### Distance to the site's neighbours and maximum atomic spin moment of point defects in crystals that contain oxygen, calculated values

The table lists 10 point defects in crystals that contain oxygen. For each, the distance to the site's neighbours and maximum atomic spin moment come from PBE calculations run in VASP.

\begin{tabular}{lrrrr}
\hline
crystal & crystal structure & defect & mean distance to neighbours (Å) & max. spin moment of an atom (μB) \\
\hline
MgZnGe2O6 & R3 & Li-doped, cell of 40 atoms & 2.18 & 0.05 \\
MgZnO2 & Pm & Li-doped, cell of 24 atoms & 2.17 & 0.14 \\
SiPbB2O6 & R-3 & Sb-doped, cell of 40 atoms & 2.58 & 0.37 \\
CaPtB2O6 & R-3 & 25\% Si & 1.63 & 0.51 \\
Mg2Zn3O5 & R-3m & Cu-doped, cell of 40 atoms & 2.17 & 0.56 \\
TiVO4 & Cmmm & Nb-doped, cell of 24 atoms & 1.99 & 1.16 \\
Cu2O & Pn-3m & Co-doped, cell of 24 atoms & 1.84 & 1.88 \\
SrFeCO2 & P4/mmm & Cr-doped, cell of 30 atoms & 1.92 & 2.32 \\
TaCrO4 & Cmmm & Nb-doped, cell of 24 atoms & 2.01 & 2.77 \\
LaGdSO2 & P3m1 & 16.7\% F & 2.51 & 6.62 \\
\hline
\end{tabular}

LaGdSO2 with 16.7% F has the largest maximum atomic spin moment in the table (6.62 μB). The smallest maximum atomic spin moment belongs to Li-doped MgZnGe2O6 (0.05 μB). Across these crystals, the distance to the site's neighbours says little about the maximum atomic spin moment.